Mean nearest-neighbour distance and density calculated for crystals that contain antimony

The mean nearest-neighbour distance and density of 15 crystals that contain antimony are listed in the table below. All values were calculated at the PBE level with VASP. The volumes obtained with PBE are usually slightly overestimated, and the densities are therefore slightly underestimated.

```
crystal,mean nearest-neighbour distance (Å),density (g/cm³)
KSbP2 (Fd-3m),3.0591,1.95
Mg14AlSb (P-6m2),3.1085,2.26
Al4Sb2AsP (Pmm2),2.5101,3.66
Al4Sb3As3P4 (R3m),2.4820,3.98
Ba2NaLiSb2 (P-62m),3.2970,4.41
Si2GeSb4 (P2_1/m),2.6658,4.42
AlGaInSb3 (P1),2.7166,4.98
Ga4Sb3As (I-42m),2.5825,5.26
AlB5Sb6 (P3m1),2.3166,5.60
BSb (I4/mmm),2.5026,6.98
Cd3SbN (Pmmm),2.4739,7.06
La2InAgSb4 (P-4m2),3.1733,7.28
In3Ag3SnSb (Pm),2.8742,7.61
Hf3Sb2S3 (P-62m),2.6301,7.86
In2Pt8Sb (P4/mmm),2.7900,16.54
```

The density ranges from 1.95 g/cm³ for KSbP2 to 16.54 g/cm³ for In2Pt8Sb. The mean nearest-neighbour distance does not vary in any systematic way with the density for these crystals. The mean density amounts to 9.10 g/cm³ for the 4 crystals that contain indium and to 4.86 g/cm³ for the others.